# Crystals of space group P4mm: volume per atom and maximum zone-centre phonon frequency without LO shift

The table lists the volume per atom and maximum zone-centre phonon frequency without LO shift of 11 crystals of space group P4mm, calculated with SevenNet-0 in SevenNet.

```
crystal	volume per atom (Å³)	max. phonon at Γ, no LO shift (cm⁻¹)
Co2Cu4PtRu	12.39	251
ZnCrAlFe	12.78	276
Al3CoNiPt	12.85	324
ZnCrGaFe	12.88	196
HfTi2Ge3O9	13.03	971
Fe2Co3Ag3	13.59	236
Fe2Co3Cu2Pt7	13.69	244
SrYCuAgO5	13.88	509
ZnCrInFe	14.86	189
SrZrIn3Sn3	26.47	118
Ca2LaSiP	32.68	300
```

Across this table, maximum zone-centre phonon frequency without LO shift and volume per atom vary without a clear connection. Ca2LaSiP has the largest volume per atom in the table, 32.68 Å³. Co2Cu4PtRu has the smallest volume per atom, 12.39 Å³. The volume per atom grows at every step along ZnCrAlFe 12.78 Å³, ZnCrGaFe 12.88 Å³, ZnCrInFe 14.86 Å³, where one element moves down its group.